### Calculated values of elastic constant C11, transverse speed of sound and bulk modulus, crystals of space group P4/mmm

The table lists the elastic constant C11, transverse speed of sound and bulk modulus of 7 crystals of space group P4/mmm, calculated with PET-MAD-S 1.6+D3(BJ) in UPET. Not every crystal here is known to be makeable. Some exist only on paper, and calculations of this kind do not settle the question.

\begin{tabular}{lrrr}
\hline
crystal & C11 (GPa) & transverse speed of sound (km/s) & bulk modulus (GPa) \\
\hline
CsKF2 & 39 & 1.43 & 26.4 \\
SrCa2SbN & 132 & 3.39 & 59.5 \\
SrCa2AsN & 147 & 3.61 & 62.1 \\
ScAl2F9 & 297 & 4.68 & 116.0 \\
Al2InF9 & 287 & 3.95 & 117.7 \\
Ba2ZrSnO6 & 311 & 3.93 & 156.5 \\
Ba2TiSnO6 & 309 & 4.08 & 165.8 \\
\hline
\end{tabular}

In general, a higher bulk modulus goes with a higher elastic constant C11 in this table. Compare Al2InF9 and ScAl2F9: the bulk modulus is 117.7 GPa for Al2InF9 and 116.0 GPa for ScAl2F9, so Al2InF9 has the higher bulk modulus. Its elastic constant C11 is nevertheless lower, at 287 GPa against 297 GPa. At 165.8 GPa, the bulk modulus of Ba2TiSnO6 is the highest in the set. The bulk modulus of CsKF2, 26.4 GPa, is the lowest.